For 13 crystals of space group P-43m I calculated the lattice parameter a, Young's modulus and Debye temperature with PBE, using SIESTA 5.4.2. The results are in the table.

```
crystal   a (Å)  Young's modulus (GPa)  elastic Debye temperature (K)
Al4PN3    4.699                  204.2                            745
Al4P3N    5.236                  140.1                            598
Zn3CdO4   4.764                  107.1                            369
Zn4SeS3   5.508                   74.5                            307
Hg4SeS3   6.002                   48.4                            171
Cd3HgS4   5.911                   46.6                            202
Cd4Se3S   6.143                   40.3                            185
Mg4TeSe3  6.165                   39.9                            231
Cd4TeSe3  6.338                   37.6                            171
NbAg3S4   6.058                   33.0                            194
Cd4Te3Se  6.547                   30.5                            148
Li3NbS4   6.058                   18.3                            219
K4SnTe4   7.276                   14.4                            121
```

Of all entries, Al4PN3 comes out with the highest Young's modulus (204.2 GPa). The lowest Young's modulus is that of K4SnTe4, at 14.4 GPa. Sorting by lattice parameter a roughly reverses the order by Young's modulus, since larger lattice parameters a tend to come with lower Young's moduli. Cd4TeSe3 and Li3NbS4 go against this. Cd4TeSe3 has the larger lattice parameter a of the two, 6.338 Å compared with 6.058 Å, but its Young's modulus, 37.6 GPa, is higher than the 18.3 GPa of Li3NbS4.